I computed formation energy, mean nearest-neighbour distance and density for 19 crystals of space group I4/mmm with PBE, using VASP. The results are in the table. The mean atomic mass follows from the formula alone.

| crystal | formation energy (eV/atom) | mean nearest-neighbour distance (Å) | mean atomic mass (u) | density (g/cm³) |
|---|---|---|---|---|
| YScIn2N4 | -0.70 | 2.33 | 52 | 6.608 |
| Na3ScBr4F2 | -2.14 | 2.46 | 47 | 2.173 |
| Zr2TiN3 | -1.71 | 2.20 | 45 | 6.593 |
| Na2Li4CdCl8 | -1.67 | 2.68 | 31 | 2.461 |
| CsO2 | -0.82 | 1.90 | 55 | 3.740 |
| CaMn2Ge2 | -0.35 | 2.57 | 59 | 5.581 |
| SiPb2O4 | -1.64 | 2.05 | 72 | 8.953 |
| LaY3P4 | -1.61 | 2.86 | 66 | 4.573 |
| AgW4 | 0.46 | 2.72 | 169 | 16.926 |
| Ta4CN2 | -0.82 | 2.16 | 109 | 14.918 |
| Mg2HgSn2S5 | -0.69 | 2.64 | 65 | 4.940 |
| K2HgO2 | -1.08 | 2.27 | 62 | 4.568 |
| CoNi2Sn6 | -0.14 | 2.70 | 99 | 8.002 |
| AuPd | -0.07 | 2.83 | 152 | 15.189 |
| KNi2S2 | -0.61 | 2.47 | 44 | 3.980 |
| Ba4SrO5 | -2.51 | 2.68 | 72 | 5.584 |
| Cd2SnSe3 | -0.46 | 2.86 | 97 | 6.421 |
| CrHg2O4 | -0.77 | 2.08 | 74 | 9.401 |
| MnSi2 | -0.33 | 2.43 | 37 | 5.205 |

The density is highest for AgW4, with 16.926 g/cm³, and lowest for Na3ScBr4F2, with 2.173 g/cm³. The density and the mean atomic mass tend to rise together in this table. Compare Zr2TiN3 and LaY3P4. The density of Zr2TiN3 is higher (6.593 g/cm³ against 4.573 g/cm³), but its mean atomic mass, 45 u, is lower than that of LaY3P4, 66 u. More room per atom explains the result. LaY3P4 has heavier atoms than Zr2TiN3, but a volume per atom of 24.0 Å³ against 11.4 Å³ makes it the less dense of the two. A further case is MnSi2 and CsO2. MnSi2 has a higher density than CsO2 (5.205 g/cm³ vs. 3.740 g/cm³), while its mean atomic mass is lower (37 u vs. 55 u). For CsO2 the volume per atom is 24.4 Å³, for MnSi2 only 11.8 Å³. This outweighs the heavier atoms of CsO2, so CsO2 ends up less dense, as density is mean atomic mass over volume per atom.